Calculated density, formation energy and volume per atom of crystals that contain antimony

I calculated the density, formation energy and volume per atom of 16 crystals that contain antimony with r2SCAN, using VASP, and put the results in the table below.

| crystal | structure | density (g/cm³) | formation energy (eV/atom) | volume per atom (Å³) |
|---|---|---|---|---|
| In2Ag2Au3Sb3 | Pm | 10.02 | 0.0226 | 23.222 |
| SrPd2SbAs | I4mm | 7.56 | -0.8242 | 21.845 |
| AgSbTe2 | P4/mmm | 7.15 | -0.0425 | 28.166 |
| Ag2Sb2TeSe3 | I4/mmm | 6.95 | -0.1223 | 24.613 |
| Ga3InSb4 | Pm-3m | 6.76 | 0.0589 | 24.907 |
| Ba2AuSbSe4 | Pmmm | 5.96 | -1.0458 | 31.688 |
| GaIn2Sb3 | I-4m2 | 5.56 | -0.2235 | 33.078 |
| Al2Ga2SbAs3 | Pm | 4.61 | -0.4532 | 24.290 |
| Al4Sb3As | Amm2 | 4.09 | -0.3185 | 27.807 |
| Al3Sb2As | Cm | 4.06 | -0.3519 | 27.195 |
| Al3SbAsP | Cm | 3.55 | -0.4907 | 24.065 |
| SbF3 | ReO3 type | 3.54 | -2.3559 | 20.971 |
| Al5SbP2N2 | R3m | 3.33 | -0.5283 | 17.276 |
| Al3B3SbN5 | Amm2 | 3.13 | -0.3941 | 13.497 |
| K5NaSb2 | P3m1 | 2.34 | -0.5307 | 41.060 |
| Mg14AlSb | P-6m2 | 2.31 | -0.0190 | 21.989 |

Of all the entries, K5NaSb2 comes out with the largest volume per atom (41.060 Å³), while the smallest volume per atom belongs to Al3B3SbN5 (13.497 Å³). The volume per atom tells you little about the density in this table. I don't see a consistent pattern. I computed density as the mean atomic mass divided by the volume per atom. With u and Å³ as units, a factor of 1.6605 converts the result to g/cm³.

These results don't settle whether each crystal can be made, and some of them are purely hypothetical.